Calculated formation energy, density and band gap for crystals that contain tin

Calculated values of the formation energy, density and band gap are reported for 9 crystals that contain tin. All calculations were performed with CP2K at the PBE level.

```
crystal	structure	formation energy (eV/atom)	density (g/cm³)	band gap (eV)
Hf4SnO10	C2/m	-3.062	10.0	2.51
TaGeSnC	Pmm2	0.589	7.9	0.00
KLuSn2O6	Amm2	-1.830	6.5	0.62
Si3SnPbC3	Pm	0.322	5.7	0.00
GeSnN2	P2_1/c	0.154	5.1	1.20
GeSnSeS	R3m	-0.308	5.1	0.33
SiGe7Sn2	R3m	0.065	4.9	0.00
Si3Ge3SnC	R3m	0.334	4.4	0.00
SnSiO4	P321	-1.860	2.9	2.14
```

- In most cases, the band gap is smaller where the formation energy is higher.
- An exception is provided by GeSnN2 and GeSnSeS: GeSnN2 has the higher formation energy (0.154 eV/atom against -0.308 eV/atom), yet its band gap is larger (1.20 eV against 0.33 eV).
- KLuSn2O6 and SnSiO4 have nearly the same formation energy (-1.830 eV/atom and -1.860 eV/atom) but clearly different band gaps (0.62 eV and 2.14 eV).

Volumes obtained with PBE are usually slightly larger than measured ones, so that densities come out slightly too low. No conclusion on whether each of these crystals can be made is drawn from these calculations. Some of them exist only as models.